For 8 crystals of space group C2/m, the maximum lasting d-shell moment and maximum instantaneous d-shell moment were calculated with PBEsol+DMFT using w2dynamics, and the results are given below. These calculations were performed on structures that had already been relaxed at the PBEsol level. DMFT describes the paramagnet at 600 K. Unlike the other columns, the mean atomic mass is determined by the composition alone and does not come from the calculations.

| crystal | max. lasting moment of a d shell (μB) | max. instantaneous moment of a d shell (μB) | mean atomic mass (u) |
|---|---|---|---|
| Fe2N2O7 | 4.782 | 4.80 | 22.88 |
| Fe2P2O7 | 3.868 | 3.89 | 25.97 |
| MgVO2 | 2.859 | 2.95 | 26.81 |
| Fe2Sb2O7 | 3.857 | 3.89 | 42.47 |
| FeRh2S4 | 0.835 | 1.75 | 55.70 |
| Fe3Ni | 1.608 | 2.31 | 56.56 |
| VAg4 | 3.309 | 3.50 | 96.48 |
| Au4Mo | 1.534 | 2.36 | 176.77 |

In general, a larger maximum instantaneous d-shell moment goes with a larger maximum lasting d-shell moment in this table, although the relation does not hold for every pair. Against this tendency, the maximum lasting d-shell moment of Au4Mo (1.534 μB) is smaller than that of Fe3Ni (1.608 μB), even though the maximum instantaneous d-shell moment of Au4Mo (2.36 μB) is larger than that of Fe3Ni (2.31 μB).